The density, Fermi velocity and volume per atom shown for these 8 crystals that contain titanium come from r2SCAN calculations run in VASP. The column of mean atomic mass is taken from the formula of each crystal.

```
crystal   structure  mean atomic mass (u)  density (g/cm³)  mean Fermi velocity (×10⁵ m/s)  volume per atom (Å³)
TiCu      CsCl type                 55.71            6.420                            3.98                 14.41
Ti3W           R-3m                 81.86            8.272                            2.78                 16.43
TiMoP2         Imm2                 51.44            5.792                            2.81                 14.75
TiNiSi2      P4/mmm                 40.68            5.384                            4.38                 12.55
TiInNi2     Heusler                 70.02            8.310                            3.06                 13.99
Ti2CN          R-3m                 30.44            5.139                            6.20                  9.84
TiNbN2         Pmm2                 42.20            6.789                            2.85                 10.32
TiAlCoCu       P4mm                 49.33            6.413                            3.09                 12.77
```

Of the crystals listed, Ti3W has the largest volume per atom, at 16.43 Å³, and Ti2CN the smallest, at 9.84 Å³. In most cases, a crystal with a higher mean atomic mass also has a larger volume per atom. Compared with TiMoP2, TiInNi2 has the higher mean atomic mass (70.02 u against 51.44 u) and still the smaller volume per atom (13.99 Å³ against 14.75 Å³).